**Calculated distance to the site's neighbours, maximum gap near the Fermi level and change in volume per atom of magnesium-doped crystals that contain phosphorus**

The following table covers 12 magnesium-doped crystals that contain phosphorus. Their distance to the site's neighbours, maximum gap near the Fermi level and change in volume per atom are not measured values but results of PBEsol calculations that I carried out with the unnamed code.

| crystal | crystal structure | defect | mean distance to neighbours (Å) | max. gap near the Fermi level (eV) | change in volume (%) |
|---|---|---|---|---|---|
| Na4TiP2O9 | Cmme | Mg-doped, cell of 32 atoms | 2.11 | 3.573 | -2.0 |
| GaAlP2 | P3m1 | Mg-doped, cell of 36 atoms | 2.49 | 1.419 | 0.9 |
| AlGa2In2P5 | Cm | Mg-doped, cell of 30 atoms | 2.49 | 1.405 | -0.5 |
| Ga5AsP4 | Cm | Mg-doped, cell of 30 atoms | 2.48 | 1.358 | 1.1 |
| CdSiP2 | I-42d | Mg-doped, cell of 32 atoms | 2.52 | 1.228 | -0.1 |
| Al4Ga2As3P3 | P3m1 | Mg-doped, cell of 48 atoms | 2.48 | 1.131 | 0.6 |
| AlGaInP3 | P3m1 | Mg-doped, cell of 24 atoms | 2.49 | 1.075 | 1.0 |
| AlGaIn4P6 | Cm | Mg-doped, cell of 48 atoms | 2.50 | 1.048 | -0.3 |
| Ga3InP4 | Amm2 | Mg-doped, cell of 32 atoms | 2.46 | 1.009 | -0.5 |
| ZnSnP2 | I-42d | Mg-doped, cell of 40 atoms | 2.51 | 0.812 | -0.5 |
| Na2Ge3P3 | C2/m | Mg-doped, cell of 32 atoms | 3.28 | 0.709 | -1.4 |
| Be3P2 | Ia-3 | Mg-doped, cell of 40 atoms | 2.44 | 0.691 | 2.3 |

In this table, the distance to the site's neighbours and the maximum gap near the Fermi level show no clear relation to each other. Mg-doped Na4TiP2O9 has the largest maximum gap near the Fermi level in the table, at 3.573 eV, while Mg-doped Be3P2 has the smallest, at 0.691 eV.